Elastic constant C11 and Young's modulus of crystals that contain titanium

The elastic constant C11 and Young's modulus given here for 11 crystals that contain titanium are calculated values (PET-OMat-S+D3(BJ), UPET 0.3.1).

```
crystal             structure  C11 (GPa)  Young's modulus (GPa)
TiSi5N8                   I-4      317.3                    275
CaTiO3       cubic perovskite      349.3                    266
ZrTiCo2P2               P-4m2      329.2                    264
TiCoAs           half-Heusler      288.7                    232
Li2TiWO6                   R3      228.0                    198
TiPtSi           half-Heusler      242.6                    194
Ti3Pt3SiGe2             I-4m2      261.1                    166
TiBrCl                 P4/nmm      103.6                     90
HfTiS4                  P-3m1      130.6                     71
TiPbCl6                    R3       25.7                     15
TiPbI3Cl3                  P3       18.5                     10
```

Of the crystals in the table, TiSi5N8 has the highest Young's modulus (275 GPa) and TiPbI3Cl3 the lowest Young's modulus (10 GPa). The elastic constant C11 tends to increase with the Young's modulus: crystals whose Young's modulus is higher mostly have a higher elastic constant C11. An exception is Li2TiWO6: its Young's modulus is higher than that of Ti3Pt3SiGe2 (198 GPa against 166 GPa), yet its elastic constant C11 is lower (228.0 GPa against 261.1 GPa). Grouping the table by whether the crystals contain chlorine gives a mean Young's modulus of 38 GPa for those 3 crystals and 208 GPa for the others.